# Calculated distance to the site's neighbours, change in volume per atom and maximum gap near the Fermi level of point defects in crystals that contain oxygen

I calculated the distance to the site's neighbours, change in volume per atom and maximum gap near the Fermi level of 12 point defects in crystals that contain oxygen with HSE06, using VASP, and put the results in the table below.

| crystal | crystal structure | defect | mean distance to neighbours (Å) | change in volume (%) | max. gap near the Fermi level (eV) |
|---|---|---|---|---|---|
| In2O3 | R-3c | 25% Au | 2.21 | 0.62 | 1.585 |
| Si2N2O | Cmc2_1 | 25% Sb | 2.46 | 5.30 | 2.237 |
| Sc2Si2O7 | C2/m | La-doped, cell of 33 atoms | 2.45 | 2.93 | 6.504 |
| MgO | rock salt | Be-doped, cell of 54 atoms | 2.11 | -0.46 | 6.413 |
| YGaO3 | P6_3cm | Sn-doped, cell of 30 atoms | 2.12 | 2.84 | 3.496 |
| AlAgO2 | P6_3/mmc | Pb-doped, cell of 32 atoms | 2.15 | 6.76 | 1.575 |
| WO3 | P4/ncc | Te-doped, cell of 32 atoms | 1.88 | -2.11 | 2.108 |
| ZnO | zinc blende | 12.5% H | 2.05 | 1.54 | 2.977 |
| SiSn6O8 | F-43m | 16.7% Ge | 1.87 | -2.19 | 2.377 |
| SrO2 | Cmcm | 25% Ba | 2.65 | 5.23 | 4.360 |
| TiO2 | P4_2/mnm | Pt-doped, cell of 24 atoms | 2.00 | 0.73 | 2.578 |
| YVO4 | I4_1/amd | 25% Ta | 1.84 | 2.60 | 4.823 |

Of all the entries, Pb-doped AlAgO2 comes out with the largest change in volume per atom (6.76 %), while the smallest change in volume per atom belongs to SiSn6O8 with 16.7% Ge (-2.19 %). The change in volume per atom and the distance to the site's neighbours follow each other fairly well: a larger change in volume per atom mostly means a larger distance to the site's neighbours, with some exceptions. It doesn't hold for every pair. For YVO4 with 25% Ta I get a change in volume per atom of 2.60 % and a distance to the site's neighbours of 1.84 Å, for Be-doped MgO a change in volume per atom of -0.46 % and a distance to the site's neighbours of 2.11 Å, so YVO4 with 25% Ta has the larger change in volume per atom but its distance to the site's neighbours is smaller.